The volume per atom and formation energy in this table belong to 10 crystals of two elements and result from calculations with SevenNet-0 in SevenNet. The column with the mean atomic mass follows from the formula and does not depend on the calculations.

| crystal | structure | mean atomic mass (u) | volume per atom (Å³) | formation energy (eV/atom) |
|---|---|---|---|---|
| MgAl5 | C2/m | 27 | 17.4 | 0.0157 |
| Si3Ge | Cmcm | 39 | 21.1 | −0.0084 |
| SiSn | R3m | 73 | 27.7 | 0.1641 |
| Ge7Sn | P3m1 | 78 | 25.4 | 0.0218 |
| Cu2Sb | P4/nmm | 83 | 16.5 | 0.0054 |
| MgSn3 | Cu3Au type | 95 | 26.3 | −0.0388 |
| Ta8C5 | R-3m | 116 | 13.2 | −0.6443 |
| Nb3Au | Pm-3n | 119 | 18.2 | −0.0914 |
| HfRu | CsCl type | 140 | 17.1 | −0.7858 |
| PbBi | R-3m | 208 | 31.8 | 0.0283 |

Sort the table by volume per atom, and the formation energy mostly increases along with it. MgSn3 does not fit this tendency: its volume per atom is larger than that of MgAl5 (26.3 Å³ against 17.4 Å³), yet its formation energy is lower, −0.0388 eV/atom against 0.0157 eV/atom. The mean volume per atom is 26.5 Å³ for the 3 crystals that contain tin and 19.3 Å³ for the rest.